The following table gives the volume per atom, density, effective hole mass and band gap for 8 crystals that contain selenium. Every entry is the result of a WC calculation performed with GPAW 26.7.0.

```
crystal     structure  volume per atom (Å³)  density (g/cm³)  hole mass (mₑ)  band gap (eV)
Mg2HgTe2Se      I-4m2                 31.15              5.2            0.23          0.783
MgCd2Se3         P3m1                 27.44              4.9            0.24          0.920
Ga2TeSeS           Cc                 26.84              4.7            0.42          1.681
MgZnCdSe3        P3m1                 25.48              4.8            0.28          0.949
AlPSe2S2           C2                 23.73              3.3            0.75          1.418
Zn3CdSe3S         R3m                 22.84              5.2            0.24          1.070
Zn4TeSe2S          Pm                 22.79              5.3            0.24          0.669
Sr3SeO2         P-3m1                 20.63              5.0            0.59          1.537
```

There is a tendency, though not a strict one, for the band gap to increase with the effective hole mass. A counterexample: AlPSe2S2 (effective hole mass 0.75 mₑ, band gap 1.418 eV) and Ga2TeSeS (effective hole mass 0.42 mₑ, band gap 1.681 eV). The effective hole mass of AlPSe2S2 is larger, yet its band gap is smaller.

The band gaps reported here come from WC, which usually underestimates them compared with measurement.